Table: density, Fermi velocity and volume per atom of crystals that contain sulfur

The table below gives the density, Fermi velocity and volume per atom of 7 crystals that contain sulfur, all calculated with PBE in VASP 6.6.1.

```
crystal,density (g/cm³),mean Fermi velocity (×10⁵ m/s),volume per atom (Å³)
KDyS2 (R-3m),4.19,0.557,26.32
Cd2TeS (R-3m),6.45,4.775,24.73
NaDyS2 (R-3m),4.50,0.582,23.00
LiDyS2 (R-3m),4.75,0.596,20.43
HfAgS2 (R3m),7.50,4.886,19.40
LuTaS2 (R-3m),9.94,4.799,17.54
TiS (rock salt),4.33,5.262,15.32
```

The Fermi velocity is highest for TiS, at 5.262 ×10⁵ m/s, and lowest for KDyS2, at 0.557 ×10⁵ m/s. There is a general tendency for the volume per atom to be smaller where the Fermi velocity is higher. Cd2TeS goes against this: its Fermi velocity is higher than that of NaDyS2 (4.775 ×10⁵ m/s against 0.582 ×10⁵ m/s), yet its volume per atom is larger (24.73 Å³ against 23.00 Å³). The mean Fermi velocity is 0.578 ×10⁵ m/s for the 3 crystals that contain dysprosium and 4.931 ×10⁵ m/s for all the others.